# Change in volume per atom, substitution energy and distance to the site's neighbours of bismuth-doped crystals

Table 1 lists the change in volume per atom, substitution energy and distance to the site's neighbours of 10 bismuth-doped crystals. I calculated all values with PET-MAD-S 1.6 in UPET.

```
crystal	crystal structure	defect	change in volume (%)	substitution energy (eV)	mean distance to neighbours (Å)
SrAg4Sb2	R-3m	Bi-doped, cell of 28 atoms	0.563	0.368	3.1380
Ge2Sb2Te5	Cm	Bi-doped, cell of 36 atoms	0.638	-0.267	3.1355
AlAgTe2	R-3m	Bi-doped, cell of 28 atoms	0.134	1.282	2.9349
Sn2Pb3SeS4	Cm	Bi-doped, cell of 30 atoms	1.690	0.415	2.9162
BeGeAs2	R3m	Bi-doped, cell of 28 atoms	3.070	1.465	2.7269
BaAu2SnS4	C222_1	Bi-doped, cell of 32 atoms	0.592	1.114	2.6860
CuAgHgSnS4	I-4	Bi-doped, cell of 32 atoms	1.579	1.198	2.6590
TaMo3N4	P-6m2	Bi-doped, cell of 32 atoms	2.827	7.212	2.4267
Mg2MoN2Cl	P-6m2	Bi-doped, cell of 24 atoms	6.784	3.753	2.4127
Si2Ge3C	Cm	Bi-doped, cell of 36 atoms	2.213	1.901	2.3085
```

In this set, the distance to the site's neighbours is largest for Bi-doped SrAg4Sb2 and smallest for Bi-doped Si2Ge3C, at 3.1380 Å and 2.3085 Å respectively. Crystals with a higher substitution energy tend to have a smaller distance to the site's neighbours, although the trend is not strict. This does not hold for Bi-doped AlAgTe2 and Bi-doped BaAu2SnS4. Although Bi-doped AlAgTe2 has the higher substitution energy (1.282 eV against 1.114 eV), its distance to the site's neighbours (2.9349 Å) is larger than that of Bi-doped BaAu2SnS4 (2.6860 Å). The reported defect energies apply to neutral defects and use the pure elements as the source and sink of atoms.